The table lists density of states near the Fermi level and work function for 7 films with (001) faces that contain silicon, calculated with r2SCAN in the unnamed plane-wave code. These calculations use structures previously relaxed with PBE.

| crystal | crystal structure | film | DOS within 0.2 eV of the Fermi level (states/eV per atom) | work function (eV) |
|---|---|---|---|---|
| Ta3SiGe5(001) | C2 | 20.3 Å | 0.4 | 4.511 |
| HfTiSi4(001) | C2/m | 21.7 Å | 0.2 | 4.276 |
| NiSi(001) | Pnma | 14.0 Å | 0.4 | 4.566 |
| Mn2SiGe(001) | P2_1 | 4.6 Å | 0.5 | 4.335 |
| Ni2RuSi6(001) | Immm | 17.5 Å | 0.4 | 5.053 |
| NiPdSi2(001) | P2_1/m | 11.9 Å | 0.4 | 4.644 |
| Pd2SiGe(001) | P2_1 | 10.7 Å | 0.3 | 4.557 |

Of all entries, Ni2RuSi6(001) has the largest work function at 5.053 eV, while HfTiSi4(001) has the smallest at 4.276 eV. No clear link between the density of states near the Fermi level and the work function is visible here. The mean work function is 4.754 eV among the 3 crystals that contain nickel and 4.420 eV among the rest.